Calculations with LDA in SIESTA 5.4.2 provide the net spin moment per atom, Fermi velocity and degree of spin polarisation near the Fermi level of the 10 crystals that contain palladium compiled below. Before these calculations, all structures were relaxed with PBEsol.

| crystal | structure | net moment per atom (μB) | mean Fermi velocity (×10⁵ m/s) | degree of spin polarisation (%) |
|---|---|---|---|---|
| Fe2PdPt | Cmmm | 1.6 | 4.3 | 46.58 |
| FeNiPd | Imm2 | 1.2 | 3.7 | 56.23 |
| CoPd | R-3m | 1.0 | 3.5 | 75.26 |
| Co3Pd | R-3m | 1.3 | 2.9 | 69.43 |
| VPd3 | I4/mmm | 0.1 | 2.9 | 14.41 |
| Ni2PdPt | I-4m2 | 0.5 | 2.5 | 61.37 |
| Ni3Pd | Cmmm | 0.6 | 2.4 | 78.94 |
| VPd3 | Cu3Au type | 0.3 | 2.3 | 90.62 |
| NiPd | P-3m1 | 0.5 | 2.0 | 74.08 |
| TiCu2Pd | P4/mmm | 0.1 | 1.7 | 5.03 |

With 90.62 %, VPd3 (Cu3Au type) shows the highest degree of spin polarisation near the Fermi level of the crystals listed, whereas TiCu2Pd shows the lowest degree of spin polarisation near the Fermi level, 5.03 %. In this set, Fermi velocity and degree of spin polarisation near the Fermi level do not appear to be related in any clear way.